We calculated minimum optical phonon frequency, elastic constant C13 and formation energy for 17 crystals of three elements. All values come from MACE-MPA-0 calculations carried out in MACE 0.3.16.

```
crystal    structure  min. optical phonon at Γ (cm⁻¹)  C13 (GPa)  formation energy (eV/atom)
MgSiO3           R32                           203.94        102                      -2.747
Fe6CoNi       P4/mmm                           144.43        163                       0.004
Ni8Si7Ge          R3                           125.58        141                      -0.419
Al2CuRu       P4/mmm                           119.39        102                      -0.531
Sc2GaN3        P-3m1                           103.99         94                      -1.321
CoNiPd          P3m1                            98.93        106                       0.077
Sc5Al2N7        R-3m                            90.91         87                      -1.712
ScNb3Al12       P4mm                            80.35         82                      -0.365
Na6CS          P-6m2                            54.32         11                       0.118
ScNO4       I4_1/amd                            36.19         97                      -1.445
InAgSe2         P3m1                            27.86         29                      -0.365
Zr2TiS6        P-3m1                            27.64         27                      -1.209
Bi2SeO2       I4/mmm                            26.74         54                      -1.103
Sn5Te2Se3       R-3m                            24.05         35                      -0.382
Cd6SeS5         P3m1                            22.63         34                      -0.641
Hf2Si3C5        P3m1                            19.47         91                      -0.128
Zn2PbS3        P-3m1                           -93.12         53                      -0.458
```

As a rule, though not without exceptions, the minimum optical phonon frequency is higher for crystals whose elastic constant C13 is higher. A departure from this pattern is seen for Hf2Si3C5 and Na6CS. Their elastic constants C13 are 91 GPa and 11 GPa, so Hf2Si3C5 has the higher elastic constant C13, but the minimum optical phonon frequencies are 19.47 cm⁻¹ and 54.32 cm⁻¹, so the minimum optical phonon frequency of Hf2Si3C5 is lower. Likewise, Zn2PbS3 has the higher elastic constant C13 when set against Zr2TiS6, at 53 GPa versus 27 GPa, while its minimum optical phonon frequency, at -93.12 cm⁻¹, is lower than the 27.64 cm⁻¹ of Zr2TiS6. Although the elastic constant C13 of Bi2SeO2 (54 GPa) is close to that of Zn2PbS3 (53 GPa), the two differ noticeably in minimum optical phonon frequency, with 26.74 cm⁻¹ against -93.12 cm⁻¹. Imaginary phonon frequencies are written as negative numbers in the following table, and any structure with such a frequency is not stable in the form considered.